**Crystals that contain copper, calculated elastic constant C44, shear modulus and mean nearest-neighbour distance**

Elastic constant C44, shear modulus and mean nearest-neighbour distance were calculated for 6 crystals that contain copper with PET-OMat-S in UPET and are collected below.

```
crystal             C44 (GPa)  shear modulus (GPa)  mean nearest-neighbour distance (Å)
Al3CoCuPt (P4mm)         92.5                 37.7                               2.5535
CuIr (P4/mmm)            93.1                 65.9                               2.6555
CrCuS2 (R-3m)             7.6                 22.2                               2.2110
FeCuSi4 (R-3m)           52.4                 38.9                               2.3100
CuAg2Ir3 (P3m1)          41.4                 70.0                               2.7137
Mg2Cu4Te3S3 (P3m1)        7.9                 10.2                               2.3622
```

Where the shear modulus is higher, the mean nearest-neighbour distance is mostly larger too. CrCuS2 and Mg2Cu4Te3S3 go against the trend. Shear modulus: 22.2 GPa and 10.2 GPa. Mean nearest-neighbour distance: 2.2110 Å and 2.3622 Å, so the mean nearest-neighbour distance of CrCuS2 is smaller. Of all entries, CuAg2Ir3 has the largest mean nearest-neighbour distance and CrCuS2 the smallest (2.7137 Å and 2.2110 Å).